Calculated electron affinity, ionisation energy and band gap of films with (100) faces

We consider 13 films with (100) faces. For each of them, electron affinity, ionisation energy and band gap were calculated with r2SCAN+D3(BJ), using VASP. The geometries used here come from an earlier relaxation with PBE.

```
crystal	crystal structure	film	electron affinity (eV)	ionisation energy (eV)	band gap (eV)
In2SeS2(100)	C2	14.8 Å	5.338	6.20	0.86
SnSiO4(100)	I-4	5.3 Å	5.069	8.09	3.02
CdHg4Se5(100)	I-4m2	8.9 Å	4.782	5.67	0.89
CdSO4(100)	Pmn2_1	13.2 Å	4.622	8.01	3.39
AgInTe2(100)	P-42_1m	3.7 Å	4.457	5.22	0.76
In3SbP2(100)	I-4m2	6.6 Å	4.457	4.89	0.44
CuSbS2(100)	Pnma	9.2 Å	4.210	4.65	0.44
ZnCd2S3(100)	I-4m2	8.1 Å	4.046	6.23	2.18
In2AsP(100)	Pmn2_1	8.6 Å	4.000	5.31	1.31
SiO2(100)	rutile	8.5 Å	3.781	9.12	5.34
Al2GaAs2N(100)	Imm2	7.6 Å	3.740	5.45	1.71
MgH2(100)	rutile	13.5 Å	2.471	6.42	3.95
BaCdSbF(100)	P4/nmm	9.3 Å	2.254	3.33	1.08
```

The mean band gap depends on the group. It is 3.92 eV for the 3 crystals that contain oxygen. It is 1.36 eV for those that do not. A tendency appears when we sort by the band gap. As the band gap becomes larger, the ionisation energy mostly becomes higher. An example against the trend is In2AsP(100) compared with In2SeS2(100). With 1.31 eV against 0.86 eV, In2AsP(100) has the larger band gap. Its ionisation energy, however, is lower: 5.31 eV against 6.20 eV.